Below are mean nearest-neighbour distance and work function for 13 films with (100) faces, as obtained from calculations with PBEsol in Quantum ESPRESSO 7.5.

```
crystal       crystal structure                    film  mean nearest-neighbour distance (Å)  work function (eV)
Al2Ru(100)               I4/mmm                   9.4 Å                                2.549                 4.4
TaNbN2(100)                Imm2                   4.4 Å                                2.091                 4.1
Ti2BC(100)                    –  9 Å, Ti at the surface                                2.000                 3.2
GaNi2Sb(100)             Pmn2_1                   5.5 Å                                2.398                 4.7
TaMo(100)                  Cmmm                   9.6 Å                                2.668                 4.0
Ca3Hg2(100)                   –  8 Å, Hg at the surface                                3.086                 3.1
K2Au3(100)                 Immm                   4.8 Å                                2.987                 3.5
NiAs2(100)                 Pnnm                  11.8 Å                                2.295                 4.8
NbVN2(100)                 Imm2                   8.5 Å                                2.045                 4.1
HgTe(100)                 I-4m2                   5.9 Å                                2.972                 5.0
Ti5C2N3(100)               C2/m                  13.4 Å                                2.039                 3.3
TiGe2(100)                 Fddd                   3.7 Å                                2.516                 4.1
HfTi2(100)                 C2/m                   7.3 Å                                2.783                 4.6
```

Of all entries, HgTe(100) shows the largest work function (5.0 eV) and Ca3Hg2(100) the smallest (3.1 eV). In this table, mean nearest-neighbour distance and work function appear unrelated. Similar mean nearest-neighbour distance does not imply similar work function: K2Au3(100) (2.987 Å, 3.5 eV) and HgTe(100) (2.972 Å, 5.0 eV) are an example.